Below you will find band gap and bulk modulus of 6 crystals that contain magnesium. The numbers come from r2SCAN+D3(BJ) calculations run in GPAW 26.7.0. The mean atomic mass in the table is not a calculated result. It follows directly from the formula.

```
crystal        structure  band gap (eV)  mean atomic mass (u)  bulk modulus (GPa)
Mg3HgSe2S2          P3m1            1.7                 61.95               55.70
LiMg           CsCl type            0.0                 15.62               27.55
Mg2Sn       antifluorite            0.3                 55.77               48.47
Mg3ICl5             P31m            5.5                 41.90               20.00
Li3Mg5             Im-3m            0.0                 17.79               31.75
LiMg2Hg          Heusler            0.0                 64.03               51.22
```

The highest bulk modulus in the table belongs to Mg3HgSe2S2, at 55.70 GPa, and the lowest to Mg3ICl5, at 20.00 GPa. Sorting by mean atomic mass mostly sorts by bulk modulus as well: crystals with a higher mean atomic mass generally show a higher bulk modulus. Mg3ICl5 and LiMg are a case where it does not hold. Mg3ICl5 has 41.90 u for mean atomic mass and LiMg has 15.62 u, yet the bulk modulus of Mg3ICl5 is lower, at 20.00 GPa against 27.55 GPa.